Table of mean nearest-neighbour distance and surface energy for films with (110) faces

Calculations with MACE-MPA-0 in MACE gave the mean nearest-neighbour distance and surface energy of 16 films with (110) faces, which are collected in the table below.

```
crystal,crystal structure,film,mean nearest-neighbour distance (Å),surface energy (J/m²)
InSn(110),P4/mmm,11.7 Å,3.27,0.3
CeS(110),rock salt,9.9 Å,2.81,1.1
Al7Cu(110),Pmmm,11.4 Å,2.74,0.7
ScRu(110),CsCl type,6.8 Å,2.73,1.9
Ta5CoMo4(110),P4/mmm,4.5 Å,2.62,2.4
HfV2Si(110),Heusler,6.5 Å,2.61,1.8
FePt2Mo(110),P4/mmm,3.8 Å,2.57,2.2
NbAs(110),I4_1md,3.6 Å,2.57,1.5
MnFe(110),CsCl type,5.9 Å,2.42,2.5
AlFe2Co(110),P4/mmm,3.9 Å,2.37,1.9
TiSnS4(110),Imma,5.1 Å,2.35,0.3
TiBeCo2(110),Heusler,3.9 Å,2.26,2.1
TaC(110),rock salt,14.3 Å,2.19,2.6
ScN(110),rock salt,9.5 Å,2.11,2.5
HfO2(110),P4_2/mnm,6.9 Å,2.00,0.7
GeO2(110),rutile,6.3 Å,1.84,0.8
```

No clear relation between the mean nearest-neighbour distance and the surface energy was apparent in this table. For AlFe2Co(110) and TiSnS4(110), the mean nearest-neighbour distance was close (2.37 Å and 2.35 Å), whereas the surface energy was not: 1.9 J/m² for AlFe2Co(110) and 0.3 J/m² for TiSnS4(110). A mean surface energy of 2.2 J/m² was found for the 3 crystals that contain iron, against 1.4 J/m² for the rest.